Below are 10 films with (110) faces with their electron affinity and ionisation energy. All values are calculated: LDA, run in VASP 6.6.1. Structural relaxation was done separately, with r2SCAN.

```
crystal            crystal structure              film  electron affinity (eV)  ionisation energy (eV)
TaAlO4(110)                   I4_1md             9.2 Å                   5.323                    8.22
BAs(110)                 zinc blende            11.8 Å                   5.256                    5.36
CdGeAs2(110)                   I-42d             6.3 Å                   4.877                    5.36
GaAs(110)                zinc blende            22.0 Å                   4.432                    5.08
HfNiGe(110)             half-Heusler            12.3 Å                   4.309                    4.33
ZnCu2GeSe2S2(110)             Pmn2_1            10.0 Å                   4.239                    5.18
ZnS(110)                 zinc blende            11.6 Å                   4.025                    6.24
SiGe(110)                       Imm2  10.3 Å, H-capped                   3.871                    4.55
Si3Sn(110)                      C2/m  11.6 Å, H-capped                   3.840                    4.91
Ca2AuBi(110)                 Heusler            10.6 Å                   3.455                    3.58
```

Crystals with a higher ionisation energy mostly have a larger electron affinity too. Compare ZnS(110) and GaAs(110). The ionisation energy of ZnS(110) is higher (6.24 eV against 5.08 eV), but its electron affinity, 4.025 eV, is smaller than that of GaAs(110), 4.432 eV.